The following table gives volume per atom and minimum optical phonon frequency for 12 crystals of three elements, as calculated by UPET at the PET-MAD-S 1.6 level.

```
crystal   structure  volume per atom (Å³)  min. optical phonon at Γ (cm⁻¹)
Na3SiH7      P4/mbm                10.425                             −228
SrMgF4       Pmn2_1                12.415                             −145
BaTiO3     P6_3/mmc                13.177                             −128
TaVSi2         Cmmm                14.343                              −75
ZnPb2Te3      I-4m2                39.995                              −32
YCuTe2        I-42d                33.069                               37
K2IBr        P4/mmm                35.740                               41
Na6BiAs       P-6m2                27.746                               42
Ta6PtRh      P4/mmm                17.139                               57
Cd2P2O7        C2/m                12.464                               70
ZrV3Rh12      Im-3m                13.858                               99
WMoC         Pca2_1                12.429                              100
```

There is no evident relation between volume per atom and minimum optical phonon frequency among these crystals. Similar volume per atom does not imply similar minimum optical phonon frequency: SrMgF4 has 12.415 Å³ and −145 cm⁻¹, WMoC has 12.429 Å³ and 100 cm⁻¹. The largest value of minimum optical phonon frequency belongs to WMoC (100 cm⁻¹), the smallest to Na3SiH7 (−228 cm⁻¹).

Negative values in the phonon frequency table denote imaginary frequencies. A structure with an imaginary frequency is not stable in the given form.